### Computed mean nearest-neighbour distance and density of crystals of space group R-3m

For 16 crystals of space group R-3m, the table gives the mean nearest-neighbour distance and density as calculated with PET-OMat-S+D3(BJ). The calculations were run in UPET. The mean atomic mass needs no calculation of this kind, since it follows from the formula of each crystal.

| crystal | mean atomic mass (u) | mean nearest-neighbour distance (Å) | density (g/cm³) |
|---|---|---|---|
| Li4NCl | 12.9 | 2.0406 | 1.82 |
| ScAlN2 | 25.0 | 2.1071 | 4.26 |
| Mg6ZnS7 | 31.1 | 2.5638 | 3.05 |
| GaAlN2 | 31.2 | 2.0526 | 5.85 |
| AgHF2 | 36.7 | 1.4796 | 4.23 |
| Sc3InN4 | 38.2 | 2.2501 | 5.47 |
| NaSbN2 | 43.2 | 2.2424 | 5.80 |
| Y3AlN4 | 43.7 | 2.3196 | 5.66 |
| KYS2 | 48.0 | 2.8467 | 3.17 |
| NaNdS2 | 57.8 | 2.8468 | 4.08 |
| In3NO3 | 58.1 | 2.1377 | 6.89 |
| KLuS2 | 69.5 | 2.7990 | 4.80 |
| Mg7Te6Se | 72.5 | 2.8992 | 4.90 |
| NaBiS2 | 74.0 | 2.8393 | 5.30 |
| As2Se3 | 77.4 | 2.6609 | 5.63 |
| CdI2 | 122.1 | 3.0008 | 5.67 |

The smallest mean nearest-neighbour distance belongs to AgHF2, at 1.4796 Å. The largest belongs to CdI2, at 3.0008 Å. There is a general tendency for the mean atomic mass and the mean nearest-neighbour distance to rise together, though not in every case. In3NO3 and Mg6ZnS7 go against this. The mean atomic mass of In3NO3 is higher (58.1 u against 31.1 u), but its mean nearest-neighbour distance is smaller than that of Mg6ZnS7 (2.1377 Å against 2.5638 Å). Although NaNdS2 and In3NO3 are close in mean atomic mass (57.8 u against 58.1 u), their mean nearest-neighbour distances are well apart, at 2.8468 Å and 2.1377 Å.